Results for crystals of the NiAs type that contain phosphorus: lattice parameter c and density of states near the Fermi level

The table lists the lattice parameter c and density of states near the Fermi level of 7 crystals of the NiAs type that contain phosphorus, calculated with PBEsol in Quantum ESPRESSO.

| crystal | c (Å) | DOS within 0.2 eV of the Fermi level (states/eV per atom) |
|---|---|---|
| VP | 6.2508 | 0.61 |
| CrP | 5.9484 | 0.61 |
| MoP | 6.3942 | 0.42 |
| WP | 6.4309 | 0.37 |
| GaP | 6.0585 | 0.36 |
| BP | 5.0499 | 0.26 |
| LaP | 7.3368 | 0.14 |

Across the entries, the density of states near the Fermi level and the lattice parameter c varied without a clear pattern between them. Down one group of the periodic table, the density of states near the Fermi level fell steadily: CrP 0.61 states/eV per atom, MoP 0.42 states/eV per atom, WP 0.37 states/eV per atom.